I computed the defect formation energy, gap between filled and empty levels and maximum shift of a host atom of 11 point defects in crystals that contain molybdenum at the rev-vdW-DF2 level with Quantum ESPRESSO, and the table below summarizes the values.

| crystal | crystal structure | defect | defect formation energy (eV) | gap between filled and empty levels (eV) | max. shift of a host atom (Å) |
|---|---|---|---|---|---|
| WMo3Te8 | P-6m2 | W-on-Mo antisite (site 2 of 2), cell of 36 atoms | 0.6 | 0.75 | 0.004 |
| Mo4Se7S | Pm | S-on-Se antisite (site 4 of 7), cell of 24 atoms | -0.5 | 0.83 | 0.025 |
| MoSeS | P-6m2 | Se-on-S antisite, +2% biaxial strain in the (0001) plane, cell of 24 atoms | 0.4 | 0.50 | 0.028 |
| Mo2SeS3 | P-6m2 | S vacancy (site 2 of 3), cell of 35 atoms | 3.3 | 0.20 | 0.083 |
| Mo2TeSe2S | P3m1 | Te vacancy, cell of 23 atoms | 1.8 | 0.40 | 0.107 |
| Mo2TeSe3 | P3m1 | Mo-on-Se antisite (site 2 of 3), cell of 24 atoms | 4.7 | 0.00 | 0.126 |
| Mo2Te3S | P3m1 | Te vacancy (site 2 of 3), cell of 23 atoms | 2.4 | 0.16 | 0.129 |
| WMoTe2S2 | P3m1 | W vacancy, cell of 23 atoms | 3.0 | 0.00 | 0.347 |
| W2Mo2TeSe7 | Pm | Mo vacancy (next to 5 Se and 1 Te), cell of 23 atoms | 4.8 | 0.00 | 0.348 |
| TiMoTe3Se | P3m1 | Se vacancy, cell of 23 atoms | 1.8 | 0.07 | 0.902 |
| WMo3Te6Se2 | Pmm2 | Te interstitial, cell of 25 atoms | 3.4 | 0.13 | 2.845 |

As a rule, though with some exceptions, I find a smaller maximum shift of a host atom for crystals whose gap between filled and empty levels is larger. This does not hold for the Te interstitial in WMo3Te6Se2 and the Mo-on-Se antisite in Mo2TeSe3. Although the gap between filled and empty levels of the Te interstitial in WMo3Te6Se2 is larger (0.13 eV compared with 0.00 eV), its maximum shift of a host atom of 2.845 Å is larger than the 0.126 Å of the Mo-on-Se antisite in Mo2TeSe3. The smallest maximum shift of a host atom in this set is that of the W-on-Mo antisite in WMo3Te8 (0.004 Å), and the largest is that of the Te interstitial in WMo3Te6Se2 (2.845 Å). Separating the 6 crystals that contain sulfur from the rest gives mean maximum shifts of a host atom of 0.120 Å and 0.845 Å, respectively.

All defects considered here are neutral. I give their energies for atoms exchanged with the pure elements.